**Calculated maximum zone-centre phonon frequency without LO shift, volume per atom and density for crystals of two elements**

We calculated the maximum zone-centre phonon frequency without LO shift, volume per atom and density of 9 crystals of two elements. The method was SevenNet-l3i5. The program was SevenNet 0.13.0. The results are collected in the table below.

| crystal | max. phonon at Γ, no LO shift (cm⁻¹) | volume per atom (Å³) | density (g/cm³) |
|---|---|---|---|
| SrHg (CsCl type) | 68 | 32.543 | 7.353 |
| TaNb (Cmmm) | 185 | 18.304 | 12.422 |
| AlPt (CsCl type) | 195 | 14.764 | 12.489 |
| WMo (Cmmm) | 217 | 16.084 | 14.443 |
| BaAl4 (I4/mmm) | 299 | 23.777 | 3.426 |
| WC (rock salt) | 148 | 10.582 | 15.367 |
| CuRh (WC type) | 246 | 13.301 | 10.390 |
| TaSi (rock salt) | 382 | 16.991 | 10.214 |
| TaW6 (Fmmm) | 191 | 16.438 | 18.530 |

Let us start with the volume per atom. SrHg has the largest volume per atom in the table, at 32.543 Å³. WC has the smallest, at 10.582 Å³. The volume per atom and the density tend to move in opposite directions. Where the volume per atom is larger, the density is usually lower. A few crystals may not follow this. Not every crystal follows this trend. Compare TaW6 with CuRh. TaW6 has the larger volume per atom of the two, 16.438 Å³ against 13.301 Å³. Yet its density is higher, 18.530 g/cm³ against 10.390 g/cm³. Why is TaW6 denser than CuRh? Its atoms take up more room, so that is not the answer. The answer is mass. The atoms of TaW6 weigh 183 u on average, and those of CuRh weigh 83 u. Density is mean atomic mass over volume per atom, and here the mass wins. Some crystals contain tungsten. There are 3 of them. On average, their volume per atom is 14.368 Å³. For the others, the average is 19.947 Å³.